# Point defects in crystals that contain silver: maximum shift of a host atom, defect formation energy and density of states near the Fermi level

This table covers 7 point defects in crystals that contain silver. For each crystal it gives the maximum shift of a host atom, defect formation energy and density of states near the Fermi level. The values come from calculations with r2SCAN, run in VASP 6.6.1.

```json
[
  {"crystal": "Ag3AsO4", "crystal structure": "P-43n", "defect": "Xe interstitial, cell of 33 atoms", "max. shift of a host atom (Å)": 0.998, "defect formation energy (eV)": 4.1, "DOS within 0.4 eV of the Fermi level (states/eV per atom)": 0.1},
  {"crystal": "Ta2Al5Ag", "crystal structure": "P4/mmm", "defect": "Al vacancy (next to 8 Al and 4 Ta), cell of 31 atoms", "max. shift of a host atom (Å)": 0.057, "defect formation energy (eV)": 3.1, "DOS within 0.4 eV of the Fermi level (states/eV per atom)": 0.7},
  {"crystal": "AgSbTe2", "crystal structure": "R-3m", "defect": "Te vacancy, cell of 27 atoms", "max. shift of a host atom (Å)": 0.302, "defect formation energy (eV)": 1.7, "DOS within 0.4 eV of the Fermi level (states/eV per atom)": 0.2},
  {"crystal": "LiInAg2", "crystal structure": "Heusler", "defect": "In vacancy, cell of 31 atoms", "max. shift of a host atom (Å)": 0.229, "defect formation energy (eV)": 1.5, "DOS within 0.4 eV of the Fermi level (states/eV per atom)": 0.3},
  {"crystal": "NaAg2", "crystal structure": "cubic Laves", "defect": "Na vacancy, cell of 23 atoms", "max. shift of a host atom (Å)": 0.181, "defect formation energy (eV)": 0.9, "DOS within 0.4 eV of the Fermi level (states/eV per atom)": 0.3},
  {"crystal": "Ag2AuSn", "crystal structure": "P4/mmm", "defect": "Sn vacancy, cell of 31 atoms", "max. shift of a host atom (Å)": 0.067, "defect formation energy (eV)": 0.6, "DOS within 0.4 eV of the Fermi level (states/eV per atom)": 0.3},
  {"crystal": "Ti2Ag2SiGe", "crystal structure": "Pmn2_1", "defect": "Ti-on-Ag antisite (next to 2 Ag, 3 Ge, 1 Si and 6 Ti), cell of 24 atoms", "max. shift of a host atom (Å)": 0.091, "defect formation energy (eV)": -1.3, "DOS within 0.4 eV of the Fermi level (states/eV per atom)": 0.7}
]
```

The Xe interstitial in Ag3AsO4 has the largest maximum shift of a host atom in the table, at 0.998 Å. The Al vacancy in Ta2Al5Ag has the smallest, at 0.057 Å. Crystals with a larger maximum shift of a host atom mostly have a lower density of states near the Fermi level. Compare the Ti-on-Ag antisite in Ti2Ag2SiGe with the Sn vacancy in Ag2AuSn. The maximum shift of a host atom is larger for the Ti-on-Ag antisite in Ti2Ag2SiGe (0.091 Å against 0.067 Å). The density of states near the Fermi level is higher for the Ti-on-Ag antisite in Ti2Ag2SiGe (0.7 states/eV per atom against 0.3 states/eV per atom). This runs against the tendency.